**Results for crystals that contain silicon: band gap, volume per atom and maximum zone-centre phonon frequency without LO shift**

This table contains 14 crystals that contain silicon together with their band gap, volume per atom and maximum zone-centre phonon frequency without LO shift. None of the values were taken from elsewhere, since I calculated all of them with GFN1-xTB in tblite.

| crystal | structure | band gap (eV) | volume per atom (Å³) | max. phonon at Γ, no LO shift (cm⁻¹) |
|---|---|---|---|---|
| SiC11 | P-6m2 | 0.000 | 9.9 | 2183.09 |
| SiSnC8 | Cm | 0.000 | 7.9 | 1170.42 |
| TiSi3C4 | Pmm2 | 0.000 | 12.1 | 1090.00 |
| Si5Ge3C4 | P3m1 | 0.000 | 15.7 | 904.97 |
| Si5SnC6 | R3 | 2.819 | 11.6 | 785.30 |
| HfTaSi8C10 | Cm | 0.000 | 12.0 | 774.66 |
| TaSi4Ge2C3 | P3m1 | 0.000 | 14.5 | 755.00 |
| Si2GeN4 | Imma | 1.290 | 9.4 | 739.84 |
| Si2PbN4 | Imma | 0.580 | 10.6 | 721.11 |
| LiHgSi12 | P6/mmm | 0.000 | 31.7 | 541.82 |
| Si6SnC | P-42m | 0.000 | 19.7 | 474.22 |
| Si7Sn | R3 | 0.000 | 20.5 | 462.12 |
| Si6GeSn | P-42m | 0.000 | 23.3 | 444.17 |
| SiGe3 | P-4m2 | 0.196 | 23.7 | 318.50 |

The volume per atom ranges from 7.9 Å³ for SiSnC8 to 31.7 Å³ for LiHgSi12. As far as I can see, the maximum zone-centre phonon frequency without LO shift tends to be lower where the volume per atom is larger, with some exceptions. For TiSi3C4 and Si2GeN4, the relation is reversed. The volume per atom of TiSi3C4 is larger (12.1 Å³ against 9.4 Å³), but its maximum zone-centre phonon frequency without LO shift is higher (1090.00 cm⁻¹ against 739.84 cm⁻¹). For the 8 crystals that contain carbon, I got a mean volume per atom of 12.9 Å³, compared with 19.9 Å³ for all other crystals in the table.